Computed effective electron mass, elastic constant C13, maximum zone-centre phonon frequency without LO shift and minimum optical phonon frequency of selected crystals that contain indium

For 12 crystals that contain indium, effective electron mass, elastic constant C13, maximum zone-centre phonon frequency without LO shift and minimum optical phonon frequency were computed at the PBE+D3(BJ) level using VASP and are summarized in the table.

| crystal | structure | electron mass (mₑ) | C13 (GPa) | max. phonon at Γ, no LO shift (cm⁻¹) | min. optical phonon at Γ (cm⁻¹) |
|---|---|---|---|---|---|
| In2PBr | R3m | 0.19 | 9.78 | 328 | 19.90 |
| GaIn3S4 | P3m1 | 0.16 | 12.58 | 309 | 23.28 |
| InSe | P-6m2 | 0.06 | 13.19 | 223 | 14.90 |
| InS | P6_3/mmc | 0.14 | 13.41 | 290 | 24.87 |
| InS | P-6m2 | 0.14 | 13.60 | 289 | 21.80 |
| GaInSe3 | R3m | 0.09 | 15.67 | 285 | 30.72 |
| ScInSe3 | P3m1 | 0.18 | 19.19 | 270 | 26.68 |
| InSbSe3 | R3m | 0.20 | 22.89 | 204 | 47.25 |
| InBiTeSe2 | R3m | 0.19 | 24.53 | 175 | 44.08 |
| LaInTe3 | P3m1 | 0.39 | 25.17 | 181 | 24.01 |
| ScInO3 | P3m1 | 0.29 | 83.49 | 616 | 84.09 |
| LiInO2 | P4/nmm | 0.43 | 83.64 | 701 | 59.65 |

The elastic constant C13 ranges from 9.78 GPa for In2PBr to 83.64 GPa for LiInO2. A higher minimum optical phonon frequency is mostly accompanied by a higher elastic constant C13. GaInSe3 deviates from this trend: its minimum optical phonon frequency (30.72 cm⁻¹) exceeds that of LaInTe3 (24.01 cm⁻¹), yet its elastic constant C13 (15.67 GPa) is lower than that of LaInTe3 (25.17 GPa).